Density, volume per atom and bulk modulus for a set of crystals that contain gallium

The data cover 10 crystals that contain gallium. For each one the table gives the density, volume per atom and bulk modulus. We calculated them with r2SCAN, using the unnamed code. These calculations do not show whether all of these crystals can be made. Some exist only on paper.

<table>
<tr><th>crystal</th><th>structure</th><th>density (g/cm³)</th><th>volume per atom (Å³)</th><th>bulk modulus (GPa)</th></tr>
<tr><td>Y5GaN6</td><td>P-6m2</td><td>5.077</td><td>16.31</td><td>136.2</td></tr>
<tr><td>CrGaCo2</td><td>Heusler</td><td>8.713</td><td>11.41</td><td>215.2</td></tr>
<tr><td>Sc5GaN6</td><td>P-6m2</td><td>4.027</td><td>13.01</td><td>172.7</td></tr>
<tr><td>Al2Ga2AsP3</td><td>Fmm2</td><td>3.573</td><td>20.99</td><td>85.2</td></tr>
<tr><td>GaInAsP</td><td>Pm</td><td>4.995</td><td>24.14</td><td>70.0</td></tr>
<tr><td>Ga3AlAs4</td><td>Pm-3m</td><td>5.939</td><td>18.73</td><td>85.8</td></tr>
<tr><td>AlGaIn4Sb6</td><td>P3m1</td><td>5.365</td><td>33.18</td><td>46.1</td></tr>
<tr><td>Ga2InSbAs2</td><td>Imm2</td><td>5.487</td><td>26.52</td><td>56.9</td></tr>
<tr><td>Ga3InSb4</td><td>P3m1</td><td>5.532</td><td>30.43</td><td>48.1</td></tr>
<tr><td>GaBP2</td><td>Pmc2_1</td><td>3.790</td><td>15.61</td><td>118.1</td></tr>
</table>

CrGaCo2 has the highest bulk modulus in the table, 215.2 GPa. AlGaIn4Sb6 has the lowest bulk modulus, 46.1 GPa. Sorting by bulk modulus roughly reverses the order by volume per atom. Crystals with a higher bulk modulus mostly have a smaller volume per atom. The trend does not hold for Y5GaN6 and GaBP2. Bulk modulus: 136.2 GPa for Y5GaN6, 118.1 GPa for GaBP2. Volume per atom: 16.31 Å³ for Y5GaN6, 15.61 Å³ for GaBP2. So Y5GaN6 has the higher bulk modulus, but its volume per atom is larger. Of the crystals listed, 4 contain indium. On average their bulk modulus is 55.3 GPa. The other crystals average 135.5 GPa.